For this table I ran GPAW 26.7.0 with PW91 on 6 crystals of space group Cmc2_1 that contain oxygen and took their band gaps from the output. The atomic positions and cells were taken from a prior PBEsol relaxation. Unlike the other columns, the mean atomic mass needs no calculation. The formula determines it.

```
crystal,mean atomic mass (u),band gap (eV)
Ti2N2O,28,2.16
Na2FeO3,25,0.31
Mg3Ti2O7,23,2.95
Ge2N2O,38,2.85
Hf2N2O,80,3.42
Si2N2O,20,5.11
```

Mean atomic mass and band gap don't seem to be connected here in any obvious way. Si2N2O comes out on top in band gap at 5.11 eV, while Na2FeO3 sits at the bottom with 0.31 eV.